**Table of mean nearest-neighbour distance and surface energy for films with (110) faces**

For 9 films with (110) faces, the mean nearest-neighbour distance and surface energy were calculated with MEAM using LAMMPS. The results are given in the table below.

```
crystal	crystal structure	film	mean nearest-neighbour distance (Å)	surface energy (J/m²)
Pd(110)	fcc	8.2 Å	2.663	1.727
Ir(110)	fcc	5.5 Å	2.714	3.060
Nb(110)	bcc	7.0 Å	2.744	2.307
Ni(110)	fcc	11.2 Å	2.454	2.182
CuPt3(110)	Pmmm	9.0 Å	2.679	1.647
AlCo(110)	CsCl type	16.1 Å	2.437	1.771
CoNi(110)	P4/mmm	6.9 Å	2.429	1.982
NiPt(110)	P4/mmm	5.8 Å	2.586	2.180
Li(110)	fcc	7.6 Å	2.985	0.425
```

With 2.985 Å, Li(110) showed the largest mean nearest-neighbour distance of all entries. At the other end, the mean nearest-neighbour distance of CoNi(110) was 2.429 Å. In this set of crystals, the mean nearest-neighbour distance varied without any apparent dependence on the surface energy.